## Table of films with (11-20) faces with minimum direct gap, electron affinity and ionisation energy

The following table holds minimum direct gap, electron affinity and ionisation energy of 11 films with (11-20) faces, as computed with PBEsol in Quantum ESPRESSO. The structures come from an earlier relaxation with PBE, a different method from the one used here.

| crystal | crystal structure | film | minimum direct gap (eV) | electron affinity (eV) | ionisation energy (eV) |
|---|---|---|---|---|---|
| PbSb2O6(11-20) | P-31m | 10.8 Å | 2.301 | 4.949 | 7.250 |
| InP(11-20) | wurtzite | 14.7 Å | 0.962 | 4.271 | 5.233 |
| CuAgCl2(11-20) | P3m1 | 7.9 Å | 1.322 | 4.199 | 5.521 |
| Al2PN(11-20) | P3m1 | 10.5 Å | 0.906 | 4.132 | 5.038 |
| Al2CS(11-20) | R3m | 10.4 Å | 0.900 | 3.928 | 4.817 |
| BeTe(11-20) | wurtzite | 12.0 Å | 2.197 | 3.170 | 5.367 |
| AlBN2(11-20) | R3m | 7.2 Å | 1.931 | 3.157 | 4.899 |
| BN(11-20) | wurtzite | 7.7 Å | 4.148 | 2.769 | 6.676 |
| Y2O3(11-20) | P-3m1 | 3.7 Å | 3.122 | 1.829 | 4.665 |
| LaYO3(11-20) | P3m1 | 7.6 Å | 3.129 | 1.363 | 4.244 |
| BaSrF4(11-20) | R-3m | 8.6 Å | 5.546 | 0.944 | 6.490 |

The electron affinity and the minimum direct gap tend to move in opposite directions: a larger electron affinity usually comes with a smaller minimum direct gap. Compare PbSb2O6(11-20) with Al2CS(11-20): the electron affinity of PbSb2O6(11-20) is larger (4.949 eV against 3.928 eV), and still its minimum direct gap is larger, at 2.301 eV against 0.900 eV.